This table covers 7 crystals that contain oxygen. It gives their effective electron mass and net spin moment per atom, calculated with PBEsol. The program was Quantum ESPRESSO.

| crystal | electron mass (mₑ) | net moment per atom (μB) |
|---|---|---|
| Mn2SeSO8 (Amm2) | 1.2 | 0.833 |
| VMnCuO4 (Cmcm) | 1.6 | 0.714 |
| Mn3Hg2O8 (C2/m) | 1.3 | 0.692 |
| MgNi2O3 (P-3m1) | 1.1 | 0.667 |
| MnAsPO6 (P312) | 0.4 | 0.556 |
| Sr3VMnO8 (R3m) | 1.8 | 0.154 |
| Mn3O4 (Fdd2) | 1.5 | 0.000 |

Mn2SeSO8 has the largest net spin moment per atom in the table, 0.833 μB. Mn3O4 has the smallest net spin moment per atom, 0.000 μB. No consistent relation between the net spin moment per atom and the effective electron mass appears in this set.